**Calculated minimum direct gaps of crystals that contain selenium**

Calculations with GLLB-SC in GPAW were carried out for 14 crystals that contain selenium. The table gives the resulting minimum direct gaps. The structures used here are those obtained from a relaxation with PBE. Unlike the other columns, the mean atomic mass is not obtained from the calculations but from the composition.

```
crystal       structure  mean atomic mass (u)  minimum direct gap (eV)
Pb4SeS3           Pm-3m                125.49                     1.12
ZnSe             P6_3mc                 72.18                     2.12
CdSe        zinc blende                 95.69                     1.30
GeSe2             I-42d                 76.86                     2.83
Sn2PbTe2Se       P2_1/m                129.80                     0.50
HgSe             P3_221                139.78                     2.05
Be4Se3S           P-43m                 38.13                     4.21
CdPbSeS             R3m                107.66                     2.46
GaPSe4              I-4                 69.43                     3.13
Cd4SeS3            P3m1                 78.10                     1.74
Te5Se                C2                119.50                     0.60
GeSn2Te2Se       P2_1/m                107.37                     0.53
CuSbSe2            Pnma                 85.81                     1.49
GePSe3           P2_1/c                 68.10                     2.62
```

Of the crystals in the table, Be4Se3S has the largest minimum direct gap (4.21 eV) and Sn2PbTe2Se the smallest (0.50 eV). Crystals with a higher mean atomic mass tend to have a smaller minimum direct gap.

The tendency does not hold for HgSe and GeSn2Te2Se. Although the mean atomic mass of HgSe is higher (139.78 u, compared with 107.37 u), its minimum direct gap of 2.05 eV is larger than the 0.53 eV of GeSn2Te2Se. Taking the 3 crystals that contain tellurium as a group gives a mean minimum direct gap of 0.54 eV, compared with 2.28 eV for the rest of the table. CdPbSeS and GeSn2Te2Se have nearly the same mean atomic mass (107.66 u and 107.37 u) but clearly different values of the minimum direct gap (2.46 eV and 0.53 eV).